Density of states near the Fermi level, c-axis product of resistivity and mean free path and maximum zone-centre phonon frequency without LO shift of crystals that contain scandium

We calculated the density of states near the Fermi level, c-axis product of resistivity and mean free path and maximum zone-centre phonon frequency without LO shift of 10 crystals that contain scandium with PBEsol, using the unnamed code, and collected the results in the table below.

<table>
<tr><th>crystal</th><th>structure</th><th>DOS within 0.2 eV of the Fermi level (states/eV per atom)</th><th>c-axis product of resistivity and mean free path (×10⁻¹⁶ Ω m²)</th><th>max. phonon at Γ, no LO shift (cm⁻¹)</th></tr>
<tr><td>ScNbC2</td><td>R-3m</td><td>0.2</td><td>27.883</td><td>695.85</td></tr>
<tr><td>ScVN2</td><td>R-3m</td><td>0.5</td><td>17.173</td><td>651.86</td></tr>
<tr><td>Sc3AlCu2</td><td>P4/mmm</td><td>0.7</td><td>18.729</td><td>290.71</td></tr>
<tr><td>ScHfSn</td><td>P4/nmm</td><td>0.7</td><td>51.068</td><td>201.76</td></tr>
<tr><td>ScHfAl</td><td>P4/nmm</td><td>0.9</td><td>20.903</td><td>274.18</td></tr>
<tr><td>Sc2GaAg</td><td>P4/mmm</td><td>1.0</td><td>11.834</td><td>240.92</td></tr>
<tr><td>Sc2Al</td><td>P6_3/mmc</td><td>1.2</td><td>8.091</td><td>306.93</td></tr>
<tr><td>ScTa5</td><td>P-62m</td><td>1.3</td><td>8.999</td><td>210.42</td></tr>
<tr><td>Sc2Ge</td><td>P6_3/mmc</td><td>1.3</td><td>5.579</td><td>270.30</td></tr>
<tr><td>Sc2In</td><td>P6_3/mmc</td><td>1.4</td><td>8.316</td><td>232.34</td></tr>
</table>

Where the c-axis product of resistivity and mean free path is larger, the density of states near the Fermi level is usually lower. The tendency does not hold for ScHfAl and ScVN2. With 20.903 ×10⁻¹⁶ Ω m², ScHfAl has a larger c-axis product of resistivity and mean free path than ScVN2 (17.173 ×10⁻¹⁶ Ω m²), while its density of states near the Fermi level, 0.9 states/eV per atom, is higher than that of ScVN2 (0.5 states/eV per atom). ScHfSn has the largest c-axis product of resistivity and mean free path in the table, at 51.068 ×10⁻¹⁶ Ω m². Sc2Ge has the smallest c-axis product of resistivity and mean free path, at 5.579 ×10⁻¹⁶ Ω m².